Using the unnamed code at the HSE06 level, we have calculated the gap between filled and empty levels and maximum atomic spin moment of 9 point defects in crystals that contain magnesium. The results are collected in the table below. Prior to these calculations, all structures were relaxed using PBE.

| crystal | crystal structure | defect | gap between filled and empty levels (eV) | max. spin moment of an atom (μB) |
|---|---|---|---|---|
| Mg2SiO4 | spinel | Mg-on-Si antisite, cell of 56 atoms | 0.0 | 0.3 |
| MgZnO2 | P-4m2 | Zn vacancy, cell of 31 atoms | 0.0 | 0.4 |
| MgSiN2 | P3m1 | C-doped, cell of 36 atoms | 0.0 | 0.4 |
| MgZnW2O8 | P2 | V-doped, cell of 48 atoms | 0.2 | 0.3 |
| ScAlMgO4 | R3m | Cd-doped, cell of 28 atoms | 0.4 | 0.3 |
| MgZn2O3 | Cmc2_1 | Ni-doped, cell of 24 atoms | 2.6 | 1.7 |
| Mg3AlGaO6 | R3m | N-doped, cell of 44 atoms | 2.7 | 0.6 |
| Mg4CdO5 | I4/m | Cu-doped, cell of 40 atoms | 3.0 | 0.7 |
| MgHfSi2O7 | C2 | Cu-doped, cell of 44 atoms | 3.9 | 0.8 |

In broad terms, the gap between filled and empty levels tends to be larger where the maximum atomic spin moment is larger. One exception is the Zn vacancy in MgZnO2 relative to Cd-doped ScAlMgO4. The maximum atomic spin moment is 0.4 μB for the Zn vacancy in MgZnO2 and 0.3 μB for Cd-doped ScAlMgO4, but the gap between filled and empty levels of the Zn vacancy in MgZnO2, 0.0 eV, is smaller than the 0.4 eV of Cd-doped ScAlMgO4.